Calculated with GLLB-SC in GPAW 26.7.0: effective electron mass and minimum direct gap of 9 sheets that contain selenium. Geometries were taken from rev-vdW-DF2 relaxations done before these calculations.

| crystal | form | electron mass (mₑ) | minimum direct gap (eV) |
|---|---|---|---|
| PdSeO3 | single layer | 3.06 | 2.4 |
| MoTeSe | 3 layers | 0.62 | 1.5 |
| MoSe2 | single layer | 0.54 | 2.1 |
| GeSnSeS | 3 layers | 0.53 | 1.5 |
| Mo2SeS3 | single layer | 0.50 | 2.3 |
| W2Te3Se | single layer | 0.37 | 1.7 |
| Sn2SeS | single layer | 0.22 | 1.9 |
| Ge4TeSeS2 | 2 layers | 0.22 | 1.6 |
| PbSe | 2 layers | 0.15 | 2.1 |

Here the effective electron mass varies without a clear connection to the minimum direct gap. Mean minimum direct gap: 1.6 eV for the 3 crystals that contain tellurium, 2.0 eV for the others.